**Crystals that contain titanium: band gap and mean nearest-neighbour distance**

Listed here are 18 crystals that contain titanium with their band gap and mean nearest-neighbour distance, calculated at the PBEsol level using VASP. I obtained the mean atomic mass from the formula, not from the calculations.

| crystal | structure | band gap (eV) | mean nearest-neighbour distance (Å) | mean atomic mass (u) |
|---|---|---|---|---|
| Ti2ZnSi | Pmmm | 0.0 | 2.704 | 47.30 |
| Ti3AlCoNiRh2 | Amm2 | 0.0 | 2.572 | 61.75 |
| TiTaCo3Ru3 | P4mm | 0.0 | 2.562 | 88.60 |
| TiNiWMoGe8 | Pm | 0.0 | 2.548 | 80.62 |
| TiZnCu2Se4 | I-4 | 0.6 | 2.397 | 69.53 |
| TiCoNi2Ge4 | Pm | 0.0 | 2.378 | 64.34 |
| Zr2TiN3 | P-3m1 | 0.0 | 2.207 | 45.39 |
| SrTiO3 | cubic perovskite | 1.8 | 2.109 | 36.70 |
| La2TiNiO6 | P4/mmm | 0.0 | 2.063 | 48.04 |
| Ca2TiPtO6 | C2/m | 1.1 | 2.047 | 41.91 |
| TiCd2SnO6 | R3 | 2.1 | 2.025 | 48.74 |
| BaHfTi2O6 | R32 | 0.0 | 2.023 | 50.75 |
| TiSn3O8 | C2/m | 1.9 | 2.001 | 44.33 |
| Mg2TiO4 | Imma | 2.7 | 1.968 | 22.92 |
| ZrTiO4 | Pc | 2.8 | 1.913 | 33.85 |
| Mg2TiO4 | P-3m1 | 4.4 | 1.886 | 22.92 |
| TiGeO4 | P-3m1 | 3.1 | 1.752 | 30.75 |
| MgTi2P2O10 | P2_1/c | 3.2 | 1.627 | 22.80 |

Although the mean nearest-neighbour distance is almost equal for BaHfTi2O6 (2.023 Å) and TiSn3O8 (2.001 Å), the band gap is 0.0 eV for BaHfTi2O6 and 1.9 eV for TiSn3O8. The table shows a general trend of smaller band gaps in crystals with larger mean nearest-neighbour distances.

The tendency does not hold for TiZnCu2Se4 and BaHfTi2O6. The mean nearest-neighbour distance is 2.397 Å for TiZnCu2Se4 and 2.023 Å for BaHfTi2O6, so it is larger for TiZnCu2Se4, whereas the band gap of TiZnCu2Se4 (0.6 eV) is larger than that of BaHfTi2O6 (0.0 eV). Crystals that contain magnesium, of which there are 3, average 3.4 eV in band gap, while the others average 0.9 eV. Calculations with PBEsol generally give band gaps below the measured values.